# Table of effective electron mass, effective hole mass and volume per atom for crystals of space group C2/m that contain nitrogen

For 9 crystals of space group C2/m that contain nitrogen, the effective electron mass, effective hole mass and volume per atom were calculated with PBEsol, using VASP 6.6.1. The table collects the results.

| crystal | electron mass (mₑ) | hole mass (mₑ) | volume per atom (Å³) |
|---|---|---|---|
| K2NaN9 | 1.41 | 2.36 | 18.04 |
| Al3BN4 | 0.95 | 0.86 | 9.39 |
| Sc2InN3 | 0.40 | 0.43 | 11.67 |
| Sc4GaInN6 | 0.40 | 0.54 | 11.17 |
| Sc2GaN3 | 0.31 | 0.41 | 10.65 |
| Sc3Al2N5 | 0.30 | 0.42 | 10.11 |
| YScAlN3 | 0.27 | 0.39 | 11.57 |
| Sc2AlN3 | 0.27 | 0.40 | 10.28 |
| Y6ScInN8 | 0.26 | 0.51 | 13.69 |

- As a rule, though not without exceptions, a larger effective hole mass goes with a larger effective electron mass in this table.
- Y6ScInN8 and Sc2GaN3 go against the tendency. With 0.51 mₑ against 0.41 mₑ, the effective hole mass of Y6ScInN8 is larger, while its effective electron mass, 0.26 mₑ, is smaller than that of Sc2GaN3, 0.31 mₑ.
- The largest effective electron mass belongs to K2NaN9 (1.41 mₑ), the smallest effective electron mass to Y6ScInN8 (0.26 mₑ).
- The effective electron mass grows step by step along Sc2AlN3 0.27 mₑ, Sc2GaN3 0.31 mₑ, Sc2InN3 0.40 mₑ, where a single element moves down its group.